**Computed volume per atom and density of states near the Fermi level of crystals of two elements**

For 10 crystals of two elements, the volume per atom and density of states near the Fermi level given below were computed with SIESTA at the PBEsol level. The mean atomic mass requires no calculation and is obtained from the chemical formula.

```
crystal    structure  mean atomic mass (u)  volume per atom (Å³)  DOS within 0.2 eV of the Fermi level (states/eV per atom)
TiC         P6_3/mmc                  29.9                11.874                                                        0.1
VP          P6_3/mmc                  41.0                13.476                                                        1.0
CoSi       rock salt                  43.5                12.407                                                        0.8
Ag2O3          Pn-3m                  52.7                12.676                                                        0.8
SnC             Pnnm                  65.4                16.523                                                        0.1
Li3Ag5          P3m1                  70.0                16.484                                                        0.3
TiRh          P4/mmm                  75.4                14.514                                                        1.2
LuNi2    cubic Laves                  97.5                14.057                                                        0.6
LaI        NiAs type                 132.9                31.898                                                        0.5
AuSn2       fluorite                 144.8                25.163                                                        0.5
```

Crystals with a higher mean atomic mass tend to have a larger volume per atom. One departure from the trend concerns LuNi2 and SnC: the mean atomic mass of LuNi2 is higher (97.5 u versus 65.4 u), yet its volume per atom (14.057 Å³) is smaller than that of SnC (16.523 Å³). The volume per atom ranges from 11.874 Å³ for TiC to 31.898 Å³ for LaI.